### Lattice parameter a and density of crystals of space group P3m1 that contain carbon

We calculated the lattice parameter a and density of 16 crystals of space group P3m1 that contain carbon with rev-vdW-DF2, using Quantum ESPRESSO. The results are listed below. Unlike the other columns, the mean atomic mass is fixed by the formula alone.

| crystal | mean atomic mass (u) | a (Å) | density (g/cm³) |
|---|---|---|---|
| Ge5PbC2 | 74.30 | 3.31 | 6.863 |
| Si4Ge3Pb2C3 | 65.06 | 3.42 | 6.009 |
| GePb6C5 | 114.66 | 3.84 | 9.162 |
| Si3Ge2Sn3C4 | 52.81 | 3.35 | 5.230 |
| GePb8C7 | 113.39 | 3.76 | 9.284 |
| Si4Ge3Sn2C3 | 50.31 | 3.38 | 4.778 |
| Ge3Sn2C3 | 61.42 | 3.00 | 6.262 |
| Zr2Si4Ge3C3 | 45.73 | 3.37 | 4.616 |
| GePb4C3 | 117.18 | 3.88 | 8.888 |
| SiC | 20.05 | 2.80 | 3.001 |
| Ta4Ge3Sn4C5 | 92.29 | 3.43 | 8.321 |
| Si2Ge2SnC | 55.36 | 3.21 | 4.996 |
| Si4GeSnC4 | 35.17 | 3.09 | 4.349 |
| Si2GeC3 | 27.47 | 2.78 | 3.905 |
| Si3Ge2Sn2C3 | 50.30 | 3.28 | 5.080 |
| SiGe8C7 | 43.33 | 2.93 | 5.249 |

Crystals with a higher mean atomic mass mostly have a larger lattice parameter a as well. Ge3Sn2C3 and Zr2Si4Ge3C3 go against this tendency. Ge3Sn2C3 has the higher mean atomic mass (61.42 u against 45.73 u), yet its lattice parameter a is smaller: 3.00 Å against 3.37 Å. The lattice parameter a is largest for GePb4C3, at 3.88 Å, and smallest for Si2GeC3, at 2.78 Å.

Whether all of these crystals can be made is not shown by such calculations. Some exist only on paper.